The table lists the calculated distance to the site's neighbours and change in volume per atom of 14 point defects in crystals that contain silver, obtained at the EAM level with LAMMPS 22 Jul 2025.

```
crystal,crystal structure,defect,mean distance to neighbours (Å),change in volume (%)
Ag,R-3m,16.7% Au,2.877,-0.671
ZrCu4Ag,F-43m,"W-doped, cell of 24 atoms",2.866,-0.818
Al3Ag,Cmmm,"Pd-doped, cell of 32 atoms",2.843,-0.430
Al4Ag3,I4/mmm,"Cu-doped, cell of 35 atoms",2.842,-0.821
Al6CuAg,Pmmm,"Pd-doped, cell of 32 atoms",2.827,0.337
AlNiCuAg,F-43m,"Pb-doped, cell of 32 atoms",2.820,3.578
Al2CuAg,P4mm,"Au-doped, cell of 32 atoms",2.807,-0.019
Al3Cu3AgPt5,P2/m,20% Au,2.757,1.949
NiAgAuPd,Cm,11.1% Cu,2.744,-0.407
Cu3Ag3Au2,P4mm,"Pt-doped, cell of 32 atoms",2.729,-0.742
Cu3Ag,P4/mmm,"4.17% Au, −2% biaxial strain in the (001) plane",2.698,1.055
CoAg,R-3m,"Ni-doped, cell of 32 atoms",2.667,-1.105
CoCu2Ag,P3m1,25% Fe,2.652,0.361
Fe2Co3Ag3,P4mm,12.5% Ni,2.445,-0.107
```

At one end of the range was Pb-doped AlNiCuAg, with a change in volume per atom of 3.578 %. At the other was Ni-doped CoAg, with -1.105 %. Across these crystals, the change in volume per atom and the distance to the site's neighbours appeared to vary independently. Among the 8 crystals that contain copper, the change in volume per atom averaged 0.713 %, against -0.590 % among the rest.